# Computed mean nearest-neighbour distance and work function across films that contain palladium

Listed are 11 films that contain palladium together with their mean nearest-neighbour distance and work function. The numbers come from calculations with PBE, run in GPAW.

```
crystal            crystal structure                     film  mean nearest-neighbour distance (Å)  work function (eV)
PdPtSi2(010)                  P2_1/m                    7.2 Å                                2.404                 4.8
FePd(11-20)                     R-3m                    9.5 Å                                2.583                 4.3
NiPdBi2(10-10)                 P-3m1                   11.0 Å                                2.703                 4.2
LiAgPd(001)                        –   9 Å, Li at the surface                                2.651                 3.1
PdSe2(001)                      Pa-3                    9.3 Å                                2.473                 4.8
Ca2CdPd(010)                       –   8 Å, Ca at the surface                                2.873                 2.8
MnZnPd2(110)                    Pmmm                    6.7 Å                                2.635                 4.6
Zr3Pd2Si5(010)                     –  10 Å, Pd at the surface                                2.523                 5.0
PdPtF8(100)                       C2                   13.5 Å                                1.919                 8.5
ScTaPd2Sn2(11-20)                R3m                    8.9 Å                                2.663                 4.2
PdPtSi4(11-20)                  R-3m                    8.7 Å                                2.504                 4.6
```

Of all entries, Ca2CdPd(010) has the largest mean nearest-neighbour distance (2.873 Å) and PdPtF8(100) has the smallest mean nearest-neighbour distance (1.919 Å). Crystals with a larger work function tend to have a smaller mean nearest-neighbour distance, though the trend has exceptions. NiPdBi2(10-10) runs against this trend. Its work function is larger than that of LiAgPd(001) (4.2 eV against 3.1 eV), yet its mean nearest-neighbour distance is larger (2.703 Å against 2.651 Å).